For this table I ran SevenNet 0.13.0 with SevenNet-0 on 14 crystals that contain oxygen and took their formation energy, volume per atom and density from the output.

| crystal | structure | formation energy (eV/atom) | volume per atom (Å³) | density (g/cm³) |
|---|---|---|---|---|
| Hf2SnPbO6 | Amm2 | -2.602 | 14.53 | 8.90 |
| ZrHf2GeO8 | R3m | -2.830 | 10.66 | 8.42 |
| MgHfCdGeO6 | R3 | -2.311 | 11.39 | 7.05 |
| Ba2TiPbO6 | Amm2 | -2.429 | 15.30 | 6.79 |
| Ag3BO3 | R32 | -0.908 | 13.97 | 6.49 |
| Sr2ZrHfO6 | I4/m | -3.345 | 14.15 | 6.35 |
| ZrGeSn2O8 | Pmm2 | -1.899 | 11.54 | 6.35 |
| Ba2YCu3O7 | Pmmm | -1.852 | 13.73 | 6.20 |
| LiTaNbAgO6 | C2 | -2.222 | 13.65 | 5.90 |
| Y2O3 | Pnma | -3.469 | 13.13 | 5.71 |
| Y2AlGaO6 | R-3 | -2.996 | 10.92 | 5.63 |
| Y2O3 | P2_1/m | -3.505 | 14.11 | 5.32 |
| NaNb2HO6 | R3 | -2.080 | 12.35 | 4.11 |
| TiSiO4 | P4_122 | -2.936 | 20.83 | 1.86 |

TiSiO4 comes out on top in volume per atom at 20.83 Å³, while ZrHf2GeO8 sits at the bottom with 10.66 Å³. There is no pattern I can make out linking volume per atom to formation energy for these crystals. Split by whether they contain germanium, the crystals give mean volumes per atom of 11.20 Å³ (those 3) and 14.24 Å³ (the rest).